Computed band gaps, crystals that contain hafnium

Entries: 11 crystals that contain hafnium. Columns: band gaps, as calculated with SCAN in VASP. Structures were relaxed beforehand with PBE+D3(BJ). Unlike the other columns, the mean atomic mass needs no calculation: the formula fixes it.

```
crystal       structure  mean atomic mass (u)  band gap (eV)
HfSeS             P-3m1                    97           0.44
HfS2          CdI2 type                    81           1.11
Hf4TeSe7             Pm                   116           0.00
Hf2TeSe2S          P3m1                   112           0.00
HfSnSe2S2         P-3m1                    87           0.38
HfSn3Se8          P-3m1                    97           0.23
Hf3Sn2Te4Se6       P3m1                   117           0.00
HfPtSe4            P2/m                   115           0.30
HfWMo2Se8          Pmm2                    99           0.00
HfSeS              P2/m                    97           0.68
Hf4TeSe6S            Pm                   112           0.00
```

Crystals that contain tellurium, 4 in all, show a mean band gap of 0.00 eV. For the others the mean is 0.45 eV. As a rule, though not without exceptions, a crystal with a larger band gap has a lower mean atomic mass. HfPtSe4 and HfWMo2Se8 run against this: HfPtSe4 has the larger band gap (0.30 eV against 0.00 eV), yet its mean atomic mass is higher, 115 u against 99 u.